## Computed mean nearest-neighbour distance and density of crystals that contain germanium

We calculate the mean nearest-neighbour distance and density of 6 crystals that contain germanium with PBEsol, using VASP, and collect the results below.

```
crystal    structure  mean nearest-neighbour distance (Å)  density (g/cm³)
Ti8Si5Ge3       P2/m                                 2.60             5.23
TaVSiGe         Pmm2                                 2.56             9.29
Si2Ge3Sn3         Cm                                 2.52             4.99
CdGeAsP           Cc                                 2.41             5.13
ZnCdGeO4        Pmma                                 1.95             6.35
SiGe4C5           Cm                                 1.84             5.40
```

TaVSiGe has the highest density in the table, at 9.29 g/cm³, and Si2Ge3Sn3 the lowest, at 4.99 g/cm³. The table shows no clear relation between the mean nearest-neighbour distance and the density.